Films with (110) faces: calculated electron affinity and band gap

I ran r2SCAN calculations in GPAW 26.7.0 for 14 films with (110) faces and collected their electron affinity and band gap in the table below. I did not relax the structures in this step. They had been relaxed with PBEsol beforehand.

| crystal | crystal structure | film | electron affinity (eV) | band gap (eV) |
|---|---|---|---|---|
| LuNbO4(110) | I4_1/amd | 5.0 Å | 3.5 | 4.261 |
| K2NaF3(110) | – | 11 Å, Na at the surface | 1.1 | 5.491 |
| GaAs(110) | zinc blende | 6.0 Å | 4.8 | 0.464 |
| In2SbAs(110) | – | 9 Å, Sb at the surface | 3.7 | 0.898 |
| Ca2ZnN2(110) | I4/mmm | 10.0 Å | 2.4 | 1.249 |
| GaP(110) | zinc blende | 15.4 Å | 4.2 | 1.371 |
| GaN(110) | zinc blende | 9.5 Å | 4.0 | 2.097 |
| TiSnS4(110) | – | 8 Å, S at the surface | 5.5 | 0.854 |
| TiNiGe(110) | – | 8 Å, Ge at the surface | 4.1 | 0.168 |
| CdGeAs2(110) | I-42d | 12.6 Å | 4.4 | 0.798 |
| CsCl(110) | CsCl type | 17.2 Å | 0.4 | 5.288 |
| InP(110) | zinc blende | 12.5 Å | 3.9 | 1.483 |
| LiAlH4(110) | P-43m | 5.7 Å | 2.3 | 5.132 |
| InAs(110) | – | 9 Å, As at the surface | 4.0 | 1.181 |

No crystal in the table exceeds TiSnS4(110) in electron affinity (5.5 eV), and none falls below CsCl(110) (0.4 eV). In general, a larger electron affinity goes with a smaller band gap in this set, with some exceptions. Not every crystal fits. Compared with In2SbAs(110), GaP(110) has a larger electron affinity (4.2 eV versus 3.7 eV) but a larger band gap (1.371 eV versus 0.898 eV). GaN(110) and Ca2ZnN2(110) do not follow the tendency either. With 4.0 eV against 2.4 eV, GaN(110) has the larger electron affinity, but its band gap is larger, at 2.097 eV compared with 1.249 eV for Ca2ZnN2(110).